**Calculated electron affinity and ionisation energy of single layers**

For 10 single layers, the table gives the electron affinity and ionisation energy as we calculate them with PBEsol, using VASP 6.6.1.

| crystal | electron affinity (eV) | ionisation energy (eV) |
|---|---|---|
| As4Te3S3 | 4.75 | 4.8 |
| Zr8Te3Se5S8 | 5.10 | 5.1 |
| SnAsSe3 | 4.50 | 5.2 |
| B2AsN | 4.05 | 5.2 |
| Hf3TiSe7S | 5.29 | 5.4 |
| YTe2I2 | 4.54 | 5.6 |
| TlF | 2.27 | 5.8 |
| ZnHgI4 | 4.93 | 5.9 |
| GaIn2S3 | 4.22 | 6.3 |
| GeSnSeO3 | 4.68 | 6.7 |

We find no clear link between electron affinity and ionisation energy here.